Crystals with the half-Heusler structure that contain tin: calculated density and longitudinal speed of sound

The table lists the density and longitudinal speed of sound of 7 crystals with the half-Heusler structure that contain tin. All values were calculated with MACE-MPA-0 in MACE.

```
crystal  density (g/cm³)  longitudinal speed of sound (km/s)
LiInSn              5.15                                 2.9
YPdSn               6.95                                 3.6
LuAuSn             11.13                                 3.7
GdAuSn             10.05                                 3.7
ScAuSn              8.59                                 3.9
YAuSn               8.74                                 3.9
ScPdSn              6.69                                 4.1
```

The data give no clear trend between the density and the longitudinal speed of sound. The 4 crystals that contain gold have a mean density of 9.63 g/cm³. For the others, the mean is 6.26 g/cm³. The density is highest for LuAuSn, with 11.13 g/cm³. It is lowest for LiInSn, with 5.15 g/cm³.